## Calculated density and maximum atomic spin moment of crystals of three elements

Using the unnamed code, the density and maximum atomic spin moment of 18 crystals of three elements were calculated with PBE. The results are set out in the table below. The mean atomic mass needs no calculation of this kind, since it follows from the formula alone.

```
crystal   structure  density (g/cm³)  max. spin moment of an atom (μB)  mean atomic mass (u)
Ti2NbO6       P-3m1            5.349                               0.3                  31.6
TiCoGe         P31m            7.208                               0.3                  59.8
Co2CuGe2       Pmma            8.366                               0.4                  65.3
HfVN2          Pmma           10.256                               0.5                  64.4
TiVO4        I4_1md            4.341                               0.8                  27.1
FeCoB2       Pmc2_1            7.217                               1.1                  34.1
TiFeB2       Pmn2_1            5.637                               1.4                  31.3
K3MoCl6       Fm-3m            2.240                               2.0                  42.6
AlFe3Co          Cm            7.138                               2.3                  50.7
MgCo2O3        P3m1            4.463                               2.4                  31.7
Co2PtO4        Imma            7.971                               2.4                  53.8
CoCO3          R-3c            4.138                               2.5                  23.8
MnFe2Ge     Heusler            8.628                               2.5                  59.8
Al3FeCo4      Im-3m            6.684                               2.7                  46.6
Fe4Co3Ni     P4/mmm            8.254                               2.8                  57.4
MnHgSe2         R3m            6.131                               4.2                 103.4
CaMn5S6        C2/m            3.873                               4.2                  42.3
GdGeSn        I-4m2            7.430                               7.0                 116.2
```

Knowing the maximum atomic spin moment of a crystal in this table tells us little about its mean atomic mass. Averaged over the 4 crystals that contain titanium, the maximum atomic spin moment is 0.7 μB. Over the remaining crystals it is 2.6 μB.